### Calculated band gap, mean nearest-neighbour distance and density of crystals that contain sulfur

For 17 crystals that contain sulfur, the table lists the band gap, mean nearest-neighbour distance and density as computed with PBEsol. I ran all calculations in VASP 6.6.1.

| crystal | band gap (eV) | mean nearest-neighbour distance (Å) | density (g/cm³) |
|---|---|---|---|
| Ca2SeS (P-4m2) | 2.99 | 2.74 | 2.5 |
| Na3AsS4 (I-43m) | 1.38 | 2.44 | 2.6 |
| SrCa3S4 (Pm-3m) | 2.18 | 2.87 | 3.0 |
| Mg5Se4S (I-4m2) | 2.59 | 2.54 | 3.1 |
| Ti5TlS8 (C2/m) | 0.00 | 2.46 | 4.7 |
| ZrHfS4 (I-4m2) | 0.22 | 2.51 | 4.8 |
| BaZr2PbS6 (P4/mmm) | 0.39 | 2.68 | 4.9 |
| ZnCd5SeS5 (Cm) | 0.99 | 2.47 | 4.9 |
| TiNiS2 (Imm2) | 0.00 | 2.28 | 5.0 |
| HfSn3S8 (I-42m) | 0.00 | 2.48 | 5.2 |
| Ga4CdAs4S (R3m) | 0.37 | 2.43 | 5.2 |
| Fe4SeS5 (C2) | 0.00 | 2.21 | 5.7 |
| Fe2SeS3 (Pm) | 0.62 | 2.22 | 5.8 |
| Tl4SnS4 (P-43m) | 0.97 | 2.75 | 6.9 |
| HgTe4S (Pmmn) | 0.00 | 2.78 | 6.9 |
| Pb8Se5S3 (P2/m) | 0.15 | 2.99 | 8.1 |
| HgPb2S3 (Immm) | 0.00 | 2.79 | 8.2 |

Sorting the crystals by band gap reveals no clear pattern in the mean nearest-neighbour distance. In terms of mean nearest-neighbour distance, Pb8Se5S3 (2.99 Å) and Fe4SeS5 (2.21 Å) mark the two ends of the set. Measured band gaps are usually larger than those obtained with PBEsol.